The table lists the bulk modulus, Poisson's ratio and Debye temperature of 10 crystals of space group Fm-3m that contain tungsten, calculated with PET-MAD-S 1.6 in UPET 0.3.1.

| crystal | bulk modulus (GPa) | Poisson's ratio | elastic Debye temperature (K) |
|---|---|---|---|
| Cs2WCl6 | 13 | 0.252 | 146 |
| Rb2WCl6 | 15 | 0.328 | 135 |
| Ba2MgWSe6 | 58 | 0.312 | 228 |
| Ba2MgWS6 | 66 | 0.283 | 307 |
| Ba2ZnWS6 | 74 | 0.325 | 279 |
| Nb3W | 140 | 0.403 | 211 |
| Ta3W | 162 | 0.379 | 204 |
| NbW3 | 202 | 0.286 | 325 |
| TaW3 | 212 | 0.283 | 314 |
| LiInW2O6 | 219 | 0.303 | 510 |

At the top of the Debye temperature scale stands LiInW2O6 with 510 K, at the bottom Rb2WCl6 with 135 K. Crystals with a higher bulk modulus tend to have a higher Debye temperature as well. One departure from this trend concerns Ta3W and Ba2MgWS6. Although the bulk modulus of Ta3W is higher (162 GPa versus 66 GPa), its Debye temperature is lower (204 K versus 307 K).